Using PET-OMat-S in UPET, the outward shift of the neighbours, defect formation energy and maximum shift of a host atom were calculated for 17 point defects in crystals that contain nitrogen, and the results are tabulated below.

<table>
<tr><th>crystal</th><th>crystal structure</th><th>defect</th><th>mean outward shift of neighbours (Å)</th><th>defect formation energy (eV)</th><th>max. shift of a host atom (Å)</th></tr>
<tr><td>Hf3TiN4</td><td>Pm-3m</td><td>Hf-on-Ti antisite, cell of 32 atoms</td><td>0.00</td><td>−0.13</td><td>0.03</td></tr>
<tr><td>GaAlN2</td><td>P3m1</td><td>N vacancy (next to 4 Al), +1.6% biaxial strain in the (0001) plane, cell of 31 atoms</td><td>0.00</td><td>4.61</td><td>0.03</td></tr>
<tr><td>Hf4CN3</td><td>I4/mmm</td><td>N vacancy (site 1 of 2), cell of 31 atoms</td><td>0.05</td><td>3.55</td><td>0.06</td></tr>
<tr><td>ZrHfN2</td><td>P-6m2</td><td>N vacancy, cell of 47 atoms</td><td>0.03</td><td>3.42</td><td>0.06</td></tr>
<tr><td>HfTiN</td><td>Pmn2_1</td><td>Ti-on-Hf antisite, cell of 24 atoms</td><td>−0.05</td><td>−0.05</td><td>0.06</td></tr>
<tr><td>Ti5Nb2N7</td><td>C2/m</td><td>N vacancy (site 4 of 4), cell of 41 atoms</td><td>0.04</td><td>2.16</td><td>0.07</td></tr>
<tr><td>ZnGeN2</td><td>R3m</td><td>N vacancy (next to 3 Ge and 1 Zn), cell of 27 atoms</td><td>−0.04</td><td>2.18</td><td>0.07</td></tr>
<tr><td>Hf3CN2</td><td>P-3m1</td><td>Hf vacancy (next to 3 C and 3 N), cell of 23 atoms</td><td>0.09</td><td>4.39</td><td>0.11</td></tr>
<tr><td>BN</td><td>Cmc2_1</td><td>N vacancy, −3% biaxial strain in the (10-10) plane, cell of 31 atoms</td><td>0.02</td><td>5.16</td><td>0.12</td></tr>
<tr><td>Zr3HfN4</td><td>R-3m</td><td>Hf vacancy, cell of 31 atoms</td><td>0.12</td><td>2.65</td><td>0.12</td></tr>
<tr><td>AlBAsN</td><td>Cm</td><td>Al-on-As antisite, −1.5% biaxial strain in the (10-10) plane, cell of 36 atoms</td><td>0.08</td><td>2.60</td><td>0.12</td></tr>
<tr><td>TaW2Mo2N5</td><td>P3m1</td><td>W vacancy (site 1 of 2), cell of 39 atoms</td><td>0.03</td><td>−1.25</td><td>0.17</td></tr>
<tr><td>Al3B5N8</td><td>Cm</td><td>B-on-Al antisite (site 2 of 3), cell of 32 atoms</td><td>−0.15</td><td>−0.10</td><td>0.18</td></tr>
<tr><td>ScAlN2</td><td>P4/mmm</td><td>Sc vacancy, cell of 63 atoms</td><td>0.04</td><td>8.67</td><td>0.26</td></tr>
<tr><td>Zr3Si3N8</td><td>R3</td><td>Zr vacancy, cell of 27 atoms</td><td>0.05</td><td>10.57</td><td>0.28</td></tr>
<tr><td>Ca2IN</td><td>R-3m</td><td>Ca vacancy, cell of 27 atoms</td><td>0.29</td><td>4.76</td><td>0.29</td></tr>
<tr><td>SrZrN2</td><td>R-3m</td><td>Zr-on-Sr antisite, cell of 52 atoms</td><td>−0.30</td><td>−1.63</td><td>0.31</td></tr>
</table>

The 3 crystals that contain titanium have a mean maximum shift of a host atom of 0.05 Å, against 0.16 Å for the others. The maximum shift of a host atom does not follow the outward shift of the neighbours in any clear way here. All defects are neutral. Their energies refer to atoms exchanged with the pure elements.